**Crystals of space group P-4 that contain selenium: band gap, lattice parameter c, density and mean nearest-neighbour distance**

For 8 crystals of space group P-4 that contain selenium we have calculated the band gap, lattice parameter c, density and mean nearest-neighbour distance with PBEsol, and the runs were done in GPAW 26.7.0. The results are tabulated below.

| crystal | band gap (eV) | c (Å) | density (g/cm³) | mean nearest-neighbour distance (Å) |
|---|---|---|---|---|
| Na6AsPSe8 | 0.59 | 7.290 | 3.79 | 2.541 |
| Hf3SnSe8 | 1.25 | 10.625 | 5.79 | 2.514 |
| Ti3SnSe8 | 0.86 | 10.278 | 4.54 | 2.403 |
| GaAgSeS | 0.55 | 10.866 | 5.26 | 2.401 |
| Ge3SnSe8 | 1.34 | 9.876 | 4.84 | 2.390 |
| InCuSeS | 0.00 | 11.340 | 5.36 | 2.374 |
| Si3SnSe8 | 1.59 | 9.472 | 4.31 | 2.311 |
| ZnHgSiSe2S2 | 1.11 | 11.329 | 5.38 | 2.293 |

Lattice parameter c and density broadly go together here: a larger lattice parameter c usually comes with a higher density. It does not hold for InCuSeS against Hf3SnSe8: lattice parameter c 11.340 Å against 10.625 Å, but density 5.36 g/cm³ against 5.79 g/cm³, so the density of InCuSeS is lower. Averaged over the 3 crystals that contain sulfur, the lattice parameter c is 11.178 Å. For the remainder the average is 9.508 Å.